Crystals with the rock-salt structure: calculated lattice parameter a and density

The table lists the lattice parameter a and density of 15 crystals with the rock-salt structure, calculated with r2SCAN+rVV10 in VASP. Mean atomic masses are taken from the chemical formula rather than from the calculations.

```
crystal  a (Å)  mean atomic mass (u)  density (g/cm³)
BaO       5.56                  76.7              5.9
GaN       4.22                  41.9              7.4
NaF       4.55                  21.0              3.0
KF        5.28                  29.0              2.6
LiF       3.97                  13.0              2.8
NaH       4.76                  12.0              1.5
SnAs      5.73                  96.8              6.8
EuS       5.82                  92.0              6.2
MgO       4.18                  20.2              3.7
NbC       4.47                  52.5              7.8
CuS       4.84                  47.8              5.6
InSb      6.07                 118.3              7.0
FeO       4.25                  35.9              6.2
BaTe      7.05                 132.5              5.0
CdS       5.44                  72.2              6.0
```

On the whole, the lattice parameter a tends to be larger where the mean atomic mass is higher. GaN and NaH run against this trend. The mean atomic mass of GaN is higher (41.9 u versus 12.0 u), while its lattice parameter a is smaller (4.22 Å versus 4.76 Å). For LiF 3.97 Å, NaF 4.55 Å, KF 5.28 Å, which differ only in one element taken from successive rows of the same group, the lattice parameter a rises each time.